This table holds calculated minimum direct gaps for 11 crystals that contain tin. The method is HSE06, and the program is VASP 6.6.1. All structures were first relaxed with PBEsol. The calculations here then started from them. The column with the mean atomic mass needs no calculation. The formula fixes it.

| crystal | minimum direct gap (eV) | mean atomic mass (u) |
|---|---|---|
| Sr2TiSnO6 (Fm-3m) | 4.889 | 43.78 |
| Ba2CeSnO6 (P4/mmm) | 4.315 | 62.95 |
| SrTiSnPbO6 (P4mm) | 4.095 | 55.74 |
| La2SnPbO6 (R-3) | 4.022 | 69.97 |
| SnO2 (I-42d) | 3.922 | 50.24 |
| Ge3SnO8 (P2/m) | 3.119 | 38.72 |
| SrTi2SnO6 (Amm2) | 2.994 | 39.81 |
| ZrPtSn (half-Heusler) | 2.193 | 135.00 |
| SrAl2SnO6 (R32) | 2.154 | 35.63 |
| Si4Ge5Sn (Cm) | 1.217 | 59.42 |
| SiSn (R3m) | 1.053 | 73.40 |

The minimum direct gap ranges from 1.053 eV for SiSn up to 4.889 eV for Sr2TiSnO6. Between the minimum direct gap and the mean atomic mass there is no clear pattern here. ZrPtSn and SrAl2SnO6 have nearly the same minimum direct gap, 2.193 eV and 2.154 eV, but clearly different mean atomic masses: 135.00 u against 35.63 u. The 8 crystals that contain oxygen have a mean minimum direct gap of 3.689 eV. The others average 1.488 eV.